Crystals of space group Pmmm: calculated density and mean nearest-neighbour distance

The following table reports calculated values of the density and mean nearest-neighbour distance for 13 crystals of space group Pmmm, obtained at the PBE level in VASP. The mean atomic mass given in the table is not a calculated result but follows directly from the chemical formula.

\begin{tabular}{lrrr}
\hline
crystal & mean atomic mass (u) & density (g/cm³) & mean nearest-neighbour distance (Å) \\
\hline
Cr3GaB4 & 33.62 & 6.35 & 1.9628 \\
LiGeB4 & 20.47 & 3.56 & 1.9919 \\
TaW3O8 & 71.71 & 10.36 & 1.9998 \\
HfTiMo2O8 & 45.52 & 6.45 & 2.0277 \\
Sc2AlInN4 & 35.97 & 5.32 & 2.1720 \\
Ta3NbC4 & 85.47 & 12.63 & 2.2326 \\
Na3Cu3AsN & 43.57 & 2.68 & 2.2444 \\
Ni7Pd & 64.66 & 9.33 & 2.4716 \\
In2Pt10CS & 158.89 & 16.74 & 2.4965 \\
HfVGa4 & 84.72 & 8.48 & 2.6239 \\
TiCoPtRu & 100.74 & 12.25 & 2.6458 \\
MnFePd5Pt & 104.75 & 11.70 & 2.7417 \\
Sn4Se3S & 92.98 & 5.69 & 2.9842 \\
\hline
\end{tabular}

Taken together, the entries show the mean atomic mass growing with the density in most cases, so that a higher density mostly goes with a higher mean atomic mass. One departure from the trend concerns Ni7Pd and Sn4Se3S. Although the density of Ni7Pd is higher, at 9.33 g/cm³ compared with 5.69 g/cm³, its mean atomic mass is lower, 64.66 u against 92.98 u. That Sn4Se3S is less dense than Ni7Pd even though its atoms are heavier is due to the room they take up, with a volume per atom of 27.14 Å³ compared with 11.50 Å³ for Ni7Pd. Those 3 crystals in the table that contain platinum show a mean density of 13.56 g/cm³, the rest one of 7.08 g/cm³. Na3Cu3AsN has the lowest density in the table, 2.68 g/cm³, whereas that of In2Pt10CS, 16.74 g/cm³, is the highest.